### Crystals of four elements: densities of states near the Fermi level

For 12 crystals of four elements, densities of states near the Fermi level were calculated with PBE in ABINIT 10.8.3 and are tabulated below. Structures were relaxed beforehand with PBEsol. The column of mean atomic mass follows directly from each formula.

| crystal | DOS within 0.2 eV of the Fermi level (states/eV per atom) | mean atomic mass (u) |
|---|---|---|
| TiVCN (P3m1) | 0.96 | 31.21 |
| Ca2CuCl2O2 (I4/mmm) | 0.12 | 35.23 |
| LiScNbS4 (P2/m) | 0.32 | 39.01 |
| Zr2Mo2C3N (R-3m) | 0.37 | 53.05 |
| Sr2HfNbO6 (P4/mmm) | 0.22 | 54.26 |
| Ga3InAsN3 (P3m1) | 0.12 | 55.12 |
| AlIn2AsN2 (P3m1) | 0.21 | 59.93 |
| TiTaAlC (P-6m2) | 0.34 | 66.95 |
| ZrVWC2 (R3m) | 0.33 | 70.01 |
| TiAlCoPt (Pmmm) | 0.88 | 82.22 |
| HfTaNbN3 (Imm2) | 0.33 | 82.39 |
| Hf4AlGaC2 (P-6m2) | 0.29 | 104.34 |

For TiAlCoPt and HfTaNbN3, the mean atomic masses are close (82.22 u, 82.39 u), the densities of states near the Fermi level distinctly apart (0.88 states/eV per atom, 0.33 states/eV per atom). The density of states near the Fermi level appears unrelated to the mean atomic mass within this set. Averaged over the 3 crystals that contain titanium, the density of states near the Fermi level is 0.73 states/eV per atom. The remaining crystals average 0.26 states/eV per atom.